Crystals that contain lead: band gaps

For 10 crystals that contain lead, the band gaps were calculated with GLLB-SC in GPAW and collected in the table below. The geometries used here came from an earlier relaxation with PBEsol. Unlike the other columns, the mean atomic mass was derived from the formula rather than calculated.

| crystal | structure | band gap (eV) | mean atomic mass (u) |
|---|---|---|---|
| Cd5PbTeSe5 | Cm | 2.0 | 108 |
| Mg2Zn3PbTe6 | P3m1 | 2.1 | 101 |
| CdPbS2 | Pmmn | 1.3 | 96 |
| MgSnPbBr6 | P312 | 3.4 | 92 |
| CsPbCl3 | cubic perovskite | 3.3 | 89 |
| ZnPbS2 | Cm | 2.1 | 84 |
| SnPbO3 | P4mm | 3.0 | 75 |
| SrPbF4 | P4/mmm | 7.3 | 62 |
| Cd3PbF8 | Pm-3m | 4.8 | 58 |
| SrTi2PbO6 | I-42m | 3.4 | 49 |

Crystals with a higher mean atomic mass tended to have a smaller band gap. Not every crystal followed this tendency. MgSnPbBr6, with a mean atomic mass of 92 u, had a higher mean atomic mass than SnPbO3 (75 u), yet its band gap of 3.4 eV was larger than the 3.0 eV of SnPbO3. The largest band gap was calculated for SrPbF4, at 7.3 eV, and the smallest band gap for CdPbS2, at 1.3 eV.